We calculated the volume per atom and band gap of 12 crystals that contain lutetium with PBEsol in the unnamed code and give the results in the table.

| crystal | volume per atom (Å³) | band gap (eV) |
|---|---|---|
| LaLuTi2O6 (I-42m) | 11.44 | 0.0 |
| LuScAl4O8 (C2/m) | 10.92 | 0.0 |
| LuAl3 (Cu3Au type) | 17.79 | 0.0 |
| LuCdGe (P6_3mc) | 20.42 | 0.0 |
| LuSbO4 (I4_1/a) | 11.97 | 2.2 |
| LuNbO4 (I4_1/a) | 11.71 | 3.7 |
| Lu4PN3 (Pm-3m) | 14.85 | 0.0 |
| LuTaO4 (P2/c) | 11.74 | 4.1 |
| RbLuTe2 (I4/mcm) | 36.94 | 1.6 |
| LuYNi2Sb2 (P-4m2) | 20.10 | 0.3 |
| LuMg2TaO6 (P4/mmm) | 13.36 | 0.0 |
| LaLuY2O6 (P3m1) | 13.74 | 3.9 |

The volumes per atom do not follow the band gaps in any clear way in these data. Averaged over the 7 crystals that contain oxygen, the volume per atom is 12.13 Å³. Over the rest it is 22.02 Å³. The volume per atom ranges from 10.92 Å³ for LuScAl4O8 up to 36.94 Å³ for RbLuTe2.

These calculations say nothing about whether each crystal can be made, and some of them exist only on paper.